This update covers 13 crystals of three elements, with the transverse speed of sound, Young's modulus and elastic constant C12 of each calculated with MACE-MPA-0 in MACE.

```
crystal,transverse speed of sound (km/s),Young's modulus (GPa),C12 (GPa)
Hf3Cr2N5 (R-3m),3.0,266.32,177.32
TaMoN2 (P6_3/mmc),3.7,448.11,318.97
HfNbO4 (I-4m2),2.5,112.56,134.28
Li6MgO4 (P6_3mc),3.8,82.07,81.99
SnSiO4 (F-43m),3.2,70.34,92.66
MoSiGe (P4mm),4.3,340.89,109.37
MgHg2Te3 (P3m1),1.5,36.49,26.85
Pb2SO (R-3m),1.0,26.69,74.76
YScN2 (I4_1/amd),5.0,315.23,96.85
NaAlGe (half-Heusler),2.4,48.28,22.24
NbAl2Ir (I-4m2),2.4,148.42,162.58
FeRu2Sn (Heusler),2.8,210.81,155.92
ZrVC2 (R3m),3.2,141.54,152.68
```

Where the elastic constant C12 is higher, the Young's modulus is usually higher too. A case that breaks the pattern is NbAl2Ir next to MoSiGe. Its elastic constant C12 is higher, 162.58 GPa compared with 109.37 GPa, and still its Young's modulus is lower, 148.42 GPa compared with 340.89 GPa. At the top end of the Young's modulus column is TaMoN2 (448.11 GPa), and at the bottom end is Pb2SO (26.69 GPa).